### Point defects in crystals that contain sulfur compared by defect formation energy, maximum shift of a host atom and outward shift of the neighbours

Below are defect formation energy, maximum shift of a host atom and outward shift of the neighbours of 10 point defects in crystals that contain sulfur, calculated with MACE-MPA-0+D3(BJ) using MACE 0.3.16.

\begin{tabular}{lrrrrr}
\hline
crystal & crystal structure & defect & defect formation energy (eV) & max. shift of a host atom (Å) & mean outward shift of neighbours (Å) \\
\hline
MgZnSeS & P3m1 & Mg vacancy, cell of 35 atoms & 4.3 & 0.31 & -0.245 \\
SnS2 & CdI2 type & S-on-Sn antisite, cell of 27 atoms & 3.9 & 0.13 & -0.129 \\
ZrHf3Se3S5 & Pm & S vacancy (site 4 of 5), cell of 23 atoms & 3.8 & 0.14 & 0.139 \\
Ga8Se5S3 & P3m1 & S vacancy (site 1 of 3), cell of 47 atoms & 3.1 & 0.27 & -0.269 \\
Sn4Se3S5 & P3m1 & Se-on-Sn antisite (site 2 of 4), cell of 36 atoms & 1.9 & 0.07 & -0.027 \\
W2Se3S & P3m1 & Se-on-S antisite, cell of 24 atoms & 0.4 & 0.11 & -0.068 \\
Ga3InSeS3 & P3m1 & In-on-Ga antisite (site 1 of 3), cell of 32 atoms & 0.3 & 0.15 & 0.131 \\
MgCdSeS & R3m & S-on-Se antisite, cell of 28 atoms & -0.4 & 0.10 & -0.090 \\
WMoSe2S2 & Pm & S-on-Se antisite (site 4 of 4), cell of 24 atoms & -0.5 & 0.03 & -0.023 \\
Hf2SeS3 & P3m1 & S-on-Se antisite, cell of 24 atoms & -0.5 & 0.03 & -0.026 \\
\hline
\end{tabular}

Where the maximum shift of a host atom is larger, the defect formation energy is mostly higher as well. Compare the S vacancy in Ga8Se5S3 and the S-on-Sn antisite in SnS2: the maximum shift of a host atom of the S vacancy in Ga8Se5S3 is larger (0.27 Å against 0.13 Å), while its defect formation energy is lower (3.1 eV against 3.9 eV).

The defects are neutral, and their energies are for atoms exchanged with the pure elements.